**Computed longitudinal speed of sound, Young's modulus and transverse speed of sound across a set of crystals of four elements**

Listed here are 16 crystals of four elements together with their longitudinal speed of sound, Young's modulus and transverse speed of sound, which were obtained from SevenNet-l3i5+D3(BJ) calculations in SevenNet.

| crystal | structure | longitudinal speed of sound (km/s) | Young's modulus (GPa) | transverse speed of sound (km/s) |
|---|---|---|---|---|
| BaSr3Sn4O8 | P1 | 3.67 | 61 | 2.022 |
| BaSrSn2O4 | P2_1 | 3.52 | 55 | 1.910 |
| GeSn3Bi4O14 | R-3m | 5.62 | 180 | 2.844 |
| Ca4Al6SO12 | I-43m | 7.31 | 80 | 3.457 |
| HfSi4GeN8 | Pm | 7.22 | 136 | 3.216 |
| ScGaIn2O6 | P-3m1 | 6.39 | 165 | 3.250 |
| SrTi2PbO6 | Amm2 | 5.57 | 165 | 3.167 |
| BaSrCl2F2 | Imma | 4.12 | 51 | 2.131 |
| Zr2SiGeO8 | I-4m2 | 8.06 | 223 | 4.148 |
| K2AgAuO4 | P-1 | 3.83 | 65 | 2.049 |
| InCu2BSe4 | I-4 | 4.14 | 58 | 1.913 |
| LaScAl2O6 | P-3m1 | 7.27 | 170 | 3.691 |
| Na2NbSbO6 | R-3 | 6.71 | 158 | 3.463 |
| B5SbAs2P2 | Imm2 | 7.00 | 184 | 3.864 |
| In2SiGeO7 | Cm | 6.11 | 134 | 3.094 |
| GdYSc2O6 | Pmn2_1 | 6.78 | 197 | 3.622 |

There is a general tendency for the transverse speed of sound to be higher where the Young's modulus is higher. Compared with Ca4Al6SO12, GeSn3Bi4O14 has a higher Young's modulus (180 GPa vs. 80 GPa) and still a lower transverse speed of sound (2.844 km/s vs. 3.457 km/s), contrary to the trend. On average, crystals that contain barium (3 of them) show a Young's modulus of 56 GPa, and the others one of 147 GPa. Across the table, the Young's modulus ranges from 51 GPa for BaSrCl2F2 to 223 GPa for Zr2SiGeO8.